### Results for crystals that contain potassium: minimum direct gaps

The table lists the minimum direct gaps of 6 crystals that contain potassium, calculated with G0W0@LDA in ABINIT. Before these calculations, the crystal structures were relaxed with r2SCAN. The mean atomic mass was not a calculated result but followed from the formula.

| crystal | structure | minimum direct gap (eV) | mean atomic mass (u) |
|---|---|---|---|
| K3TeF | Pm-3m | 3.9 | 52.8 |
| K2Se | antifluorite | 3.7 | 52.4 |
| KBr | CsCl type | 6.6 | 59.5 |
| K2Te | antifluorite | 3.6 | 68.6 |
| KTaO3 | cubic perovskite | 4.3 | 53.6 |
| K2S | antifluorite | 4.3 | 36.8 |

KBr had the largest minimum direct gap, 6.6 eV, and K2Te the smallest, 3.6 eV. In this set, the mean atomic mass did not follow the minimum direct gap in any recognisable pattern. For K2S 4.3 eV, K2Se 3.7 eV, K2Te 3.6 eV, the minimum direct gap went down with each step down the group.